**A table of minimum optical phonon frequency, bulk modulus and elastic constant C44 for crystals that contain aluminium**

For this exercise we took 10 crystals that contain aluminium and calculated their minimum optical phonon frequency, bulk modulus and elastic constant C44 with PET-MAD-S 1.6+D3(BJ), using UPET 0.3.1. The results are in the table.

| crystal | structure | min. optical phonon at Γ (cm⁻¹) | bulk modulus (GPa) | C44 (GPa) |
|---|---|---|---|---|
| LiZrAlPd | F-43m | 176 | 116.9 | 83.10 |
| Al2PN | R3m | 167 | 124.5 | 61.13 |
| Al5AsP4 | R3m | 64 | 79.6 | 41.14 |
| CaAlSbO | P6_3mc | 64 | 62.4 | 36.82 |
| Al7Sb4P3 | R3m | 34 | 62.7 | 30.62 |
| Y5AlAs6 | P-6m2 | 36 | 61.6 | 22.15 |
| AlGaAg2Se4 | I-4 | 30 | 56.4 | 21.66 |
| AlCuTe2 | P3m1 | 42 | 52.9 | 15.73 |
| Al2TeSe | R3m | 58 | 25.7 | 8.60 |
| Al4TeSe2S | R3m | 21 | 29.0 | 8.48 |

The highest elastic constant C44 in the table belonged to LiZrAlPd, with 83.10 GPa, and the lowest to Al4TeSe2S, with 8.48 GPa. When we sorted the crystals by bulk modulus, the elastic constant C44 mostly rose along with it: where the bulk modulus was higher, the elastic constant C44 was usually higher too. The trend breaks for Al2PN and LiZrAlPd. Although the bulk modulus of Al2PN is higher (124.5 GPa, compared with 116.9 GPa for LiZrAlPd), the elastic constant C44 of Al2PN is lower (61.13 GPa, compared with 83.10 GPa).

It is worth keeping in mind that these calculations said nothing about whether every crystal here can be made. Some are known only on paper.